**Values of band gaps across crystals of space group I-42m that contain tellurium**

The table lists the band gaps of 11 crystals of space group I-42m that contain tellurium, calculated with PBE in GPAW. The structures used here were obtained from an earlier relaxation with PBEsol. The mean atomic mass is not a calculated result but follows from the chemical formula. Calculations of this kind do not establish whether all of these crystals can be synthesised, and some exist only on paper.

| crystal | band gap (eV) | mean atomic mass (u) |
|---|---|---|
| ZnAu2SnTe4 | 0.00 | 136 |
| Cd4TeSeS2 | 0.70 | 90 |
| ZnCu2SiTe4 | 0.24 | 91 |
| Zn2BeHgTe4 | 1.11 | 106 |
| MgZn3Te4 | 1.52 | 91 |
| CdCu2SiTe4 | 0.43 | 97 |
| Zn4TeSeS2 | 1.36 | 67 |
| Tl2CdGeTe4 | 0.00 | 138 |
| Tl2FeGeTe4 | 0.00 | 131 |
| MnIn2SnTe4 | 0.00 | 114 |
| CdCu2SnTe4 | 0.00 | 109 |

Crystals with a larger band gap tend to have a lower mean atomic mass. Zn2BeHgTe4 departs from this trend: its band gap of 1.11 eV exceeds the 0.24 eV of ZnCu2SiTe4, yet its mean atomic mass of 106 u is higher than the 91 u of ZnCu2SiTe4.